**Defect formation energy, outward shift of the neighbours and maximum shift of a host atom calculated for point defects in crystals that contain indium**

For 6 point defects in crystals that contain indium, the defect formation energy, outward shift of the neighbours and maximum shift of a host atom are given in the following table. The values were obtained from calculations with PBEsol in the unnamed plane-wave code.

\begin{tabular}{lrrrrr}
\hline
crystal & crystal structure & defect & defect formation energy (eV) & mean outward shift of neighbours (Å) & max. shift of a host atom (Å) \\
\hline
Y2InCu & P4/mmm & Cu-on-In antisite, cell of 32 atoms & 0.50 & -0.109 & 0.1 \\
LiInTe2 & P4/mmm & Te vacancy (next to 4 In and 2 Li), cell of 31 atoms & 0.79 & 0.107 & 0.1 \\
AgInTe2 & P-4m2 & Te vacancy, cell of 31 atoms & 1.94 & 0.042 & 0.7 \\
AlIn4As2P3 & R3m & In-on-As antisite (site 2 of 2), cell of 30 atoms & 2.12 & 0.108 & 0.2 \\
Cr4InAgSe8 & F-43m & Se vacancy (next to 3 Cr and 1 In), cell of 27 atoms & 2.25 & -0.152 & 0.8 \\
Al3Ga2InAs2P4 & P1 & Al vacancy (site 3 of 3), cell of 35 atoms & 4.33 & -0.210 & 0.6 \\
\hline
\end{tabular}

Of all crystals in the table, the Al vacancy in Al3Ga2InAs2P4 has the highest defect formation energy, 4.33 eV, while the Cu-on-In antisite in Y2InCu has the lowest defect formation energy, 0.50 eV. It can be seen that defect formation energy and maximum shift of a host atom mostly rise together: the crystals with a higher defect formation energy usually have a larger maximum shift of a host atom. Not all crystals follow the trend, as the In-on-As antisite in AlIn4As2P3 and the Te vacancy in AgInTe2 show. The defect formation energy is higher for the In-on-As antisite in AlIn4As2P3 (2.12 eV versus 1.94 eV), but the maximum shift of a host atom of the In-on-As antisite in AlIn4As2P3, 0.2 Å, is smaller than that of the Te vacancy in AgInTe2, 0.7 Å. Only neutral defects are treated, and each energy is given relative to the pure elements with which atoms are exchanged.